## Defect formation energy and maximum gap near the Fermi level across a set of point defects in crystals that contain scandium

Here are the defect formation energy and maximum gap near the Fermi level I got for 16 point defects in crystals that contain scandium. All values were calculated in ABINIT 10.8.3 with PBE.

```
crystal     crystal structure                                                                       defect  defect formation energy (eV)  max. gap near the Fermi level (eV)
ScAlGa2O6                  Cm                                   Ga vacancy (site 2 of 2), cell of 29 atoms                           8.5                                 2.6
ScGaN2                   R-3m                                                 Sc vacancy, cell of 27 atoms                           8.2                                 1.9
YSc2AlN4                   P2                                    Y vacancy (site 1 of 2), cell of 31 atoms                           8.1                                 1.3
ScAlN2                   C2/m        Al vacancy, +1% biaxial strain in the (11-20) plane, cell of 35 atoms                           7.6                                 1.2
Sc3AlIn2N6               P3m1                                   In vacancy (site 2 of 2), cell of 35 atoms                           6.0                                 0.8
ScAlMgO4                  R3m  Mg interstitial, +0.5% biaxial strain in the (0001) plane, cell of 29 atoms                           4.6                                 3.7
Sc3InN4                  Fmmm                                                 In vacancy, cell of 31 atoms                           4.4                                 0.8
Sc4AlN5                  C2/m                                   N vacancy (next to 6 Sc), cell of 29 atoms                           3.6                                 0.5
Sc7InN8                  Cmmm                                    N vacancy (site 4 of 4), cell of 31 atoms                           3.6                                 0.5
Sc3Al4GaN8               R-3m                    N vacancy (next to 3 Al, 1 Ga and 2 Sc), cell of 31 atoms                           3.4                                 1.0
Sc2AlN3                  Immm                                    N vacancy (site 2 of 2), cell of 29 atoms                           3.4                                 0.6
YSc2InN4                I-4m2                     N vacancy (next to 1 In, 3 Sc and 2 Y), cell of 31 atoms                           2.8                                 0.4
YSc4GaN6                 P2/m                             Y-on-Sc antisite (site 1 of 2), cell of 24 atoms                           0.6                                 0.4
ScN                 rock salt                                                  N vacancy, cell of 31 atoms                          -0.5                                 0.3
ScAlSb2                   R3m                                          Sc-on-Al antisite, cell of 28 atoms                          -0.6                                 1.0
Sc2InN3                 P-3m1                                          Sc-on-In antisite, cell of 36 atoms                          -4.4                                 0.6
```

Crystals with a larger maximum gap near the Fermi level mostly had a higher defect formation energy as well. This did not hold for the Sc-on-Al antisite in ScAlSb2 compared with the N vacancy in Sc4AlN5. With a larger maximum gap near the Fermi level of 1.0 eV against 0.5 eV, the Sc-on-Al antisite in ScAlSb2 still had a lower defect formation energy, -0.6 eV against 3.6 eV. The Sc-on-In antisite in Sc2InN3 and the N vacancy in YSc2InN4 broke the trend as well: the Sc-on-In antisite in Sc2InN3 had the larger maximum gap near the Fermi level (0.6 eV against 0.4 eV), yet its defect formation energy was lower than that of the N vacancy in YSc2InN4 (-4.4 eV against 2.8 eV). In terms of maximum gap near the Fermi level, the Mg interstitial in ScAlMgO4 was at the top with 3.7 eV and the N vacancy in ScN at the bottom with 0.3 eV.

The energies refer to neutral defects, with the pure elements as the source and sink of atoms.